The table covers 9 crystals that contain strontium. Its columns give the maximum atomic spin moment and band gap on the k-point mesh, computed with r2SCAN in VASP 6.6.1. Before these calculations, each crystal structure had been relaxed with PBE+U. Zero stands for any gap under 0.1 eV. The mean atomic mass is not a calculated result. It follows directly from the formula.

```
crystal               max. spin moment of an atom (μB)  mean atomic mass (u)  gap on the k-point mesh (eV)
Sr2Sc2CoO6 (Cmce)                                  2.4                    38                           0.0
Sr2MnBiO6 (Fm-3m)                                  3.3                    54                           0.0
SrNiCuF6 (P-31c)                                   1.8                    36                           0.0
Sr4V2Mn2O9 (Fmmm)                                  4.0                    42                           0.0
Sr6Mn3SnO14 (Amm2)                                 2.9                    43                           0.0
Sr2FeSn2O7 (P-42_1m)                               3.8                    48                           0.1
Sr4Co6O13 (Fmm2)                                   2.9                    40                           0.5
SrCa3Mn2O8 (P4mm)                                  2.7                    32                           1.1
SrV2P2O8 (R-3)                                     2.5                    29                           2.9
```

Compare the maximum atomic spin moment with the mean atomic mass. In most cases the crystal whose maximum atomic spin moment is larger also has the higher mean atomic mass. Sr4V2Mn2O9 and Sr2MnBiO6 break the pattern. With 4.0 μB against 3.3 μB, Sr4V2Mn2O9 has the larger maximum atomic spin moment. Its mean atomic mass of 42 u is lower than the 54 u of Sr2MnBiO6. Of all the crystals here, Sr4V2Mn2O9 has the largest maximum atomic spin moment: 4.0 μB. At the other end sits SrNiCuF6, with 1.8 μB.